**Maximum atomic spin moment and maximum gap near the Fermi level for a set of point defects in crystals that contain lanthanum**

Listed here are 9 point defects in crystals that contain lanthanum together with their maximum atomic spin moment and maximum gap near the Fermi level. The calculations used vdW-DF-cx as implemented in SIESTA. The calculations start from structures already relaxed with r2SCAN.

```json
[
  {"crystal": "NaLaW2O8", "crystal structure": "I-4", "defect": "W vacancy (site 1 of 2), cell of 23 atoms", "max. spin moment of an atom (μB)": 0.48, "max. gap near the Fermi level (eV)": 1.54},
  {"crystal": "LaYAl2O6", "crystal structure": "Imm2", "defect": "Al vacancy, cell of 39 atoms", "max. spin moment of an atom (μB)": 0.42, "max. gap near the Fermi level (eV)": 3.89},
  {"crystal": "RbLaS2", "crystal structure": "R-3m", "defect": "As-doped, cell of 28 atoms", "max. spin moment of an atom (μB)": 0.58, "max. gap near the Fermi level (eV)": 1.66},
  {"crystal": "LiLa2FeO6", "crystal structure": "R-3", "defect": "Ir-doped, cell of 40 atoms", "max. spin moment of an atom (μB)": 2.20, "max. gap near the Fermi level (eV)": 0.35},
  {"crystal": "LaAlO3", "crystal structure": "R-3c", "defect": "12.5% Pb", "max. spin moment of an atom (μB)": 0.27, "max. gap near the Fermi level (eV)": 2.26},
  {"crystal": "LaVO4", "crystal structure": "I4_1/amd", "defect": "Ti-doped, cell of 36 atoms", "max. spin moment of an atom (μB)": 0.16, "max. gap near the Fermi level (eV)": 3.03},
  {"crystal": "LaTaSi2O8", "crystal structure": "I-4m2", "defect": "La vacancy, cell of 47 atoms", "max. spin moment of an atom (μB)": 0.26, "max. gap near the Fermi level (eV)": 3.17},
  {"crystal": "La2Si2O7", "crystal structure": "P2_1/m", "defect": "12.5% Bi", "max. spin moment of an atom (μB)": 0.28, "max. gap near the Fermi level (eV)": 2.80},
  {"crystal": "Ba2LaNbO6", "crystal structure": "I4/m", "defect": "Ba-on-La antisite, cell of 40 atoms", "max. spin moment of an atom (μB)": 0.13, "max. gap near the Fermi level (eV)": 3.13}
]
```

On the whole, maximum atomic spin moment runs against maximum gap near the Fermi level: where the maximum gap near the Fermi level is larger, the maximum atomic spin moment tends to be smaller. Compare the Al vacancy in LaYAl2O6 with Ti-doped LaVO4. The Al vacancy in LaYAl2O6 has the larger maximum gap near the Fermi level, 3.89 eV against 3.03 eV, and still its maximum atomic spin moment of 0.42 μB is larger than the 0.16 μB of Ti-doped LaVO4.